The bulk modulus, shear modulus and minimum optical phonon frequency in the following table are calculated values. They were obtained with PET-OMat-S in UPET 0.3.1 for 11 crystals of space group P3m1.

```
crystal,bulk modulus (GPa),shear modulus (GPa),min. optical phonon at Γ (cm⁻¹)
Ti2CrMo5N8,309.82,185,67
TiTa2NbCo8,200.07,94,47
AlB2PN2,194.80,66,130
TiCrN,193.23,88,193
YScAlN3,185.60,106,139
ZnCoO2,132.39,35,89
In3P2N,68.65,32,45
Al4GaInAs6,62.02,36,35
Si5Sn3,57.01,29,35
Al4Ga4Sb5As3,50.07,30,25
In2BSb2As,48.24,22,30
```

Crystals with a higher bulk modulus tend to have a higher minimum optical phonon frequency as well. Ti2CrMo5N8 and TiCrN go against this tendency. The bulk modulus is 309.82 GPa for Ti2CrMo5N8 and 193.23 GPa for TiCrN, so it is higher for Ti2CrMo5N8, but the minimum optical phonon frequency of Ti2CrMo5N8 is lower: 67 cm⁻¹ compared with 193 cm⁻¹. A further exception appears when TiTa2NbCo8 is compared with YScAlN3. The bulk modulus of TiTa2NbCo8 is higher, at 200.07 GPa versus 185.60 GPa, while the minimum optical phonon frequency of TiTa2NbCo8 is lower, at 47 cm⁻¹ versus 139 cm⁻¹.